Here, 12 crystals of space group Fm-3m are listed with their density, formation energy and volume per atom. Each value was computed with PET-OMat-S in UPET.

```
crystal,density (g/cm³),formation energy (eV/atom),volume per atom (Å³)
TaNb3,10.434,0.00,18.29
Co7Ni,9.022,0.01,10.84
InCu6Sn,8.862,0.04,14.40
FeCo3,8.597,0.03,11.23
Fe3Co,8.194,-0.04,11.47
GaGe3,6.175,0.25,19.34
FeCo8S8,5.512,-0.44,13.89
Tl3SbBr6,4.873,-0.84,41.38
Ba2BiSbS6,4.774,-0.86,27.75
Si3Sn,4.618,0.62,18.24
Rb2InAgCl6,3.427,-1.52,29.38
K6MnCl8,1.927,-1.95,32.92
```

The columns for density and volume per atom show a trend. The volume per atom mostly decreases as the density increases. The trend does not hold for TaNb3 and Fe3Co. TaNb3 has a density of 10.434 g/cm³, while Fe3Co has 8.194 g/cm³. However, TaNb3 has a volume per atom of 18.29 Å³, which is larger than the 11.47 Å³ of Fe3Co. Density is the mean atomic mass over the volume per atom. For TaNb3, the volume per atom is larger than for Fe3Co. However, the mean atomic mass of TaNb3 is 114.92 u, while that of Fe3Co is only 56.62 u. This higher mass makes TaNb3 the denser of the two. The largest volume per atom in the table belongs to Tl3SbBr6 (41.38 Å³). The smallest volume per atom belongs to Co7Ni (10.84 Å³).